### Record of band gap, electron affinity and ionisation energy for films with (001) faces

The table below lists the band gap, electron affinity and ionisation energy of 13 films with (001) faces, all calculated with HSE06 in Quantum ESPRESSO. The calculations started from structures already relaxed with PBEsol.

\begin{tabular}{lrrrrr}
\hline
crystal & crystal structure & film & band gap (eV) & electron affinity (eV) & ionisation energy (eV) \\
\hline
LuN(001) & rock salt & 14.1 Å & 1.08 & 2.7 & 3.81 \\
RbKH2(001) & – & 11 Å, Rb at the surface & 3.20 & 0.6 & 3.83 \\
KH(001) & – & 11 Å, K at the surface & 3.85 & 0.7 & 4.51 \\
KNaH2(001) & – & 11 Å, Na at the surface & 3.81 & 1.2 & 5.03 \\
Cu4Au2S3(001) & – & 8 Å, Au at the surface & 1.91 & 3.2 & 5.12 \\
Hf2Ti3O10(001) & – & 7 Å, Hf at the surface & 3.67 & 1.8 & 5.50 \\
CaS(001) & rock salt & 5.6 Å & 3.79 & 1.7 & 5.53 \\
Si(001) & diamond & 8.2 Å, H-capped & 2.18 & 3.4 & 5.60 \\
TiO2(001) & – & 7 Å, Ti at the surface & 3.09 & 3.5 & 6.61 \\
CsCl(001) & rock salt & 6.9 Å & 5.78 & 0.9 & 6.64 \\
RbCl(001) & rock salt & 16.4 Å & 6.01 & 0.9 & 6.94 \\
Ba2Cl3F(001) & – & 9 Å, F at the surface & 5.98 & 1.0 & 6.99 \\
Ba2BrCl3(001) & – & 9 Å, Br at the surface & 6.20 & 1.5 & 7.66 \\
\hline
\end{tabular}

Of the crystals in the table, Ba2BrCl3(001) had the largest band gap (6.20 eV) and LuN(001) the smallest band gap (1.08 eV). Crystals with a higher ionisation energy mostly had a larger band gap as well. Against this tendency, the band gap of Si(001) (2.18 eV) was smaller than that of KH(001) (3.85 eV), even though Si(001) had the higher ionisation energy (5.60 eV against 4.51 eV). TiO2(001) and KNaH2(001) also went against the trend. TiO2(001) had the higher ionisation energy of the two (6.61 eV against 5.03 eV), but its band gap was smaller, at 3.09 eV against 3.81 eV for KNaH2(001). The 4 crystals that contain chlorine had a mean band gap of 5.99 eV. The others had a mean of 2.95 eV.